# Crystals of space group F-43m that contain iridium: density, density of states near the Fermi level and volume per atom

I calculated the density, density of states near the Fermi level and volume per atom of 8 crystals of space group F-43m that contain iridium with PBEsol, using VASP, and the table lists the results. Mean atomic masses are taken from the formula of each crystal. They are not calculated results.

```
crystal,mean atomic mass (u),density (g/cm³),DOS within 0.2 eV of the Fermi level (states/eV per atom),volume per atom (Å³)
AlCoCuIr,85.42,11.6,1.0,12.239
TiCu2Ir,91.79,11.5,0.6,13.225
TiAlIr4,140.62,14.9,0.8,15.621
TiNbIr4,151.61,16.1,1.3,15.652
ScTiIr4,143.62,14.9,0.8,15.993
ScHfIr4,165.39,16.8,0.7,16.355
ScZrIr4,150.84,15.2,0.7,16.464
YScIr4,150.46,14.7,0.6,16.988
```

Of the crystals listed, YScIr4 has the largest volume per atom, 16.988 Å³, and AlCoCuIr the smallest, 12.239 Å³. A higher mean atomic mass mostly goes with a larger volume per atom in this table. The volume per atom of TiNbIr4 is smaller than that of YScIr4 (15.652 Å³ against 16.988 Å³), even though TiNbIr4 has the higher mean atomic mass (151.61 u against 150.46 u). In the series ScTiIr4 15.993 Å³, ScZrIr4 16.464 Å³, ScHfIr4 16.355 Å³ a single element descends its group, and the volume per atom rises at some steps and falls at others. Averaged over the 4 crystals that contain scandium, the volume per atom comes to 16.450 Å³, against 14.184 Å³ for the rest.